Below are the band gap, electron affinity and mean nearest-neighbour distance of 8 films that contain aluminium. None of these values is measured: each was calculated with PBEsol, using Quantum ESPRESSO.

| crystal | crystal structure | film | band gap (eV) | electron affinity (eV) | mean nearest-neighbour distance (Å) |
|---|---|---|---|---|---|
| AlCuO2(11-20) | P6_3/mmc | 5.7 Å | 1.590 | 3.18 | 1.8085 |
| AlGa2AsP2(010) | Cm | 3.9 Å | 1.795 | 3.80 | 2.3120 |
| CaLaAlO4(100) | I4mm | 5.6 Å | 2.177 | 1.86 | 2.0123 |
| Al2GaAsP2(010) | – | 12 Å, As at the surface | 1.005 | 4.28 | 2.3589 |
| AlIn2SbP2(010) | Imm2 | 8.5 Å | 0.550 | 4.12 | 2.5141 |
| Li2AlGaO4(010) | C2/m | 7.1 Å | 2.688 | 3.15 | 1.8955 |
| AlN(10-10) | wurtzite | 13.5 Å | 2.720 | 3.01 | 1.8514 |
| AlInAs2(100) | Pmn2_1 | 6.2 Å | 0.584 | 4.69 | 2.4936 |

Crystals with a larger mean nearest-neighbour distance tend to have a smaller band gap, although the trend is not perfect. CaLaAlO4(100) and AlCuO2(11-20) go against this tendency. The mean nearest-neighbour distance is larger for CaLaAlO4(100) (2.0123 Å) than for AlCuO2(11-20) (1.8085 Å), whereas the band gap of CaLaAlO4(100), 2.177 eV, is larger than that of AlCuO2(11-20), 1.590 eV.